Crystals that contain iridium and their net spin moment per atom and mean nearest-neighbour distance

The table below lists the net spin moment per atom and mean nearest-neighbour distance of 13 crystals that contain iridium, as calculated with PBE in CP2K.

| crystal | structure | net moment per atom (μB) | mean nearest-neighbour distance (Å) |
|---|---|---|---|
| AuIr | WC type | 0.23 | 2.791 |
| NiIr3 | Cu3Au type | 0.39 | 2.690 |
| MnIrSb | half-Heusler | 1.06 | 2.664 |
| CoIrSiGe | Pmm2 | 0.18 | 2.408 |
| Sr2IrS2O2 | I4/mmm | 0.14 | 2.384 |
| Ba2IrBiO6 | Fm-3m | 0.20 | 2.233 |
| Ba2SrIrO6 | Fm-3m | 0.29 | 2.213 |
| Ba2CaIrO6 | Fm-3m | 0.28 | 2.190 |
| Ca2Ir2SO5 | Cm | 0.17 | 2.137 |
| CaIrO3 | Cmcm | 0.12 | 2.084 |
| TiIrO3 | R3c | 0.19 | 2.002 |
| PtIrO4 | Cmmm | 0.08 | 1.986 |
| VIr3O8 | C2/m | 0.00 | 1.948 |

On the whole, the crystals with the larger mean nearest-neighbour distance are also those with the larger net spin moment per atom. Not every pair follows this pattern. For CoIrSiGe the mean nearest-neighbour distance is 2.408 Å and for Ba2CaIrO6 it is 2.190 Å, so CoIrSiGe has the larger mean nearest-neighbour distance, yet the net spin moment per atom of CoIrSiGe, 0.18 μB, is smaller than the 0.28 μB of Ba2CaIrO6. Likewise, Sr2IrS2O2 has a larger mean nearest-neighbour distance than TiIrO3, 2.384 Å as opposed to 2.002 Å, but its net spin moment per atom of 0.14 μB is smaller than that of TiIrO3, which is 0.19 μB. The largest net spin moment per atom is found for MnIrSb and the smallest for VIr3O8.